# Films that contain iron: maximum atomic spin moment and work function

Here we look at 11 films that contain iron. For each one, the table gives the maximum atomic spin moment and work function, calculated with r2SCAN using VASP. These calculations did not relax the structures themselves. The structures had already been relaxed with PBEsol.

| crystal | crystal structure | film | max. spin moment of an atom (μB) | work function (eV) |
|---|---|---|---|---|
| FePt3(111) | Cu3Au type | 8.9 Å | 3.49 | 5.332 |
| MgFeF4(100) | Cmmm | 10.0 Å | 3.76 | 5.065 |
| FePd3(111) | Cu3Au type | 6.6 Å | 3.51 | 4.933 |
| FeNi3(100) | Pmmn | 4.0 Å | 3.16 | 4.896 |
| GaFe3(0001) | P6_3/mmc | 4.1 Å | 2.77 | 4.798 |
| MnFe3NiPt(110) | P4mm | 3.6 Å | 3.89 | 4.610 |
| FeNi(10-11) | R-3m | 4.3 Å | 2.97 | 4.575 |
| FeBi2(101) | I4/mcm | 10.9 Å | 2.86 | 4.013 |
| MnFeNi2(001) | – | 8 Å, Mn at the surface | 3.91 | 3.890 |
| FeCo(100) | Cmmm | 8.3 Å | 3.12 | 3.808 |
| Fe3Ni2(0001) | R-3m | 8.1 Å | 3.25 | 3.659 |

The maximum atomic spin moment spans a range from 2.77 μB for GaFe3(0001) up to 3.91 μB for MnFeNi2(001). These are the smallest and largest values in the table. Sorting the crystals by maximum atomic spin moment does not bring any order into the work function. In this table, the two properties are not clearly related.